### Values of ionisation energy, electron affinity and minimum direct gap across films with (11-20) faces that contain tellurium

Below are calculated ionisation energy, electron affinity and minimum direct gap for 12 films with (11-20) faces that contain tellurium. The method throughout is LDA, and the code is SIESTA. Before these calculations, all structures had been relaxed with PBEsol.

```
crystal            crystal structure    film  ionisation energy (eV)  electron affinity (eV)  minimum direct gap (eV)
AuGe2SbTe5(11-20)               P3m1   4.2 Å                    4.54                     4.2                     0.44
Pb5Te2S3(11-20)                 R-3m   8.6 Å                    4.76                     3.8                     1.11
Pb2TeS(11-20)                   R-3m   8.7 Å                    4.84                     3.8                     1.12
YCuTe2(11-20)                   P3m1   4.3 Å                    5.10                     3.6                     1.52
YInTeSe(11-20)                   R3m   4.2 Å                    5.13                     3.5                     1.67
Zn4CdTe5(11-20)                  R3m   8.7 Å                    5.37                     3.5                     1.87
PdPtTe2(11-20)                   R3m   4.0 Å                    5.45                     5.2                     0.38
MgCd3Te4(11-20)                  R3m  11.5 Å                    5.47                     3.9                     1.59
Cd2TeSe(11-20)                  P3m1  11.1 Å                    5.56                     4.2                     1.33
CdHgTeS(11-20)                   R3m   6.6 Å                    5.57                     4.3                     1.22
Zn2TeS(11-20)                    R3m   4.0 Å                    5.97                     3.0                     3.01
MgTe(11-20)                 wurtzite  11.4 Å                    6.04                     3.3                     2.70
```

The minimum direct gap ranges from 0.38 eV for PdPtTe2(11-20) up to 3.01 eV for Zn2TeS(11-20). The electron affinity and the minimum direct gap mostly move in opposite directions here, with a few crystals out of step. For Cd2TeSe(11-20) and Pb5Te2S3(11-20) the rule breaks down. The electron affinity is 4.2 eV for Cd2TeSe(11-20) and 3.8 eV for Pb5Te2S3(11-20), while the minimum direct gap is 1.33 eV for Cd2TeSe(11-20) and 1.11 eV for Pb5Te2S3(11-20), so the minimum direct gap of Cd2TeSe(11-20) is larger.